This table collects the minimum direct gaps of 12 crystals of space group I4/mmm. The values come from LAK calculations carried out in VASP. The geometries come from an earlier relaxation with PBEsol. Mean atomic masses are taken from the formulas, not from the calculations.

| crystal | mean atomic mass (u) | minimum direct gap (eV) |
|---|---|---|
| Sc2AlN3 | 26.5 | 1.0 |
| Ca2GeO4 | 31.0 | 4.8 |
| Sc2GaN3 | 33.6 | 1.1 |
| YSc4N5 | 33.9 | 0.6 |
| Sc2InN3 | 41.1 | 1.2 |
| La2MgO4 | 52.3 | 3.2 |
| Ti2Pb3O7 | 69.1 | 2.4 |
| Sr2TiI2N2 | 72.1 | 0.8 |
| Sn2Pb3O7 | 80.9 | 3.2 |
| Ag5Br4F | 87.8 | 1.8 |
| Ag5I4F | 106.6 | 1.5 |
| SnPb4Te5 | 158.6 | 0.8 |

At the two ends of the range in minimum direct gap stand Ca2GeO4, with 4.8 eV, and YSc4N5, with 0.6 eV. The minimum direct gap and the mean atomic mass show no evident connection here. The minimum direct gap increases at every step along Sc2AlN3 1.0 eV, Sc2GaN3 1.1 eV, Sc2InN3 1.2 eV, where a single element is replaced by the one below it in the same group. For the 4 entries that contain oxygen, the mean minimum direct gap comes to 3.4 eV. For the rest it is 1.1 eV.